Calculated volume per atom and density of crystals that contain tin

Below are the volume per atom and density of 7 crystals that contain tin. The values are results of PBEsol calculations carried out with GPAW.

```
crystal    structure  volume per atom (Å³)  density (g/cm³)
MnSn2         I4/mcm                18.692              8.7
Sr2SnPbO6     P4/mmm                14.187              7.0
Lu6ZnSnC2     P4/mmm                20.492             10.2
Si5Ge3Sn4         Cm                26.644              4.3
Rb2SnI5Cl       I4mm                40.418              4.4
SrInSn          Pnma                29.431              6.0
Ge3Sn4C        P-43m                24.885              5.9
```

Crystals with a larger volume per atom mostly have a lower density. Lu6ZnSnC2 has a larger volume per atom than Sr2SnPbO6 (20.492 Å³ against 14.187 Å³), but its density is higher (10.2 g/cm³ against 7.0 g/cm³).

Lu6ZnSnC2 is the denser of the two even though its volume per atom is larger. The reason is that its atoms are heavier on average, 126 u against 60 u for Sr2SnPbO6. The density is highest for Lu6ZnSnC2 (10.2 g/cm³) and lowest for Si5Ge3Sn4 (4.3 g/cm³).